The band gap, formation energy and density listed here for 12 crystals that contain selenium are calculated values (r2SCAN+D3(BJ), the unnamed code). Unlike the other columns, the mean atomic mass is fixed by the formula alone.

```
crystal        structure  band gap (eV)  formation energy (eV/atom)  mean atomic mass (u)  density (g/cm³)
Sn3SeS5               R3           1.57                     −0.5705                  66.2              4.7
Pd4Se7S             P3m1           0.00                     −0.3194                  84.2              7.2
BeHg4Te4Se           R3m           0.00                     −0.1796                 140.1              7.5
Cd3Te2Se            P3m1           0.73                     −0.5785                 111.9              5.7
NbWSeS3               Cm           0.00                     −1.0458                  75.3              6.4
Nb2WMoSe4S4           Pm           0.00                     −0.9802                  75.8              6.3
CdHg4Te4Se           R3m           0.00                     −0.2446                 150.4              7.4
Sn4Se7S               Cm           1.00                     −0.4590                  88.3              5.7
W2MoSeS5              Cm           1.08                     −0.9578                  78.1              7.1
Al3Ga5Se8           P3m1           1.38                     −0.7395                  66.3              4.5
Al5GaTl6Se9S3       P31m           0.93                     −0.5057                  93.2              5.8
Bi2TeSe2            C2/m           0.59                     −0.3894                 140.7              7.5
```

On the whole, the formation energy is higher for crystals whose mean atomic mass is higher. The tendency fails for Cd3Te2Se compared with Pd4Se7S. Its mean atomic mass is higher (111.9 u against 84.2 u), but its formation energy is lower (−0.5785 eV/atom against −0.3194 eV/atom). Mean formation energy: −0.9946 eV/atom for the 3 crystals that contain tungsten, −0.4429 eV/atom for the remaining ones.